Calculations with PBEsol in VASP 6.6.1 provided the band gap and formation energy of 9 crystals that contain nitrogen, which are listed in the table below.

```
crystal,structure,band gap (eV),formation energy (eV/atom)
Cu6Br3N,Fm-3m,0.294,0.222
Sn3N4,Fd-3m,0.469,0.036
AlIn2AsN2,I-4m2,0.000,-0.281
Si2Ge3SnN8,C2,1.923,-0.415
Al4In2PN5,P3m1,0.000,-0.723
Hf2WMoN4,C2/m,0.000,-1.032
ScAl4InN6,C2/m,2.398,-1.122
Sc2Al4GaBN8,I-4m2,2.523,-1.179
Zr2HfTiN4,Cccm,0.000,-1.940
```

Within this set, the band gap does not follow the formation energy in any clear way.

Band gaps calculated with PBEsol are usually smaller than measured ones.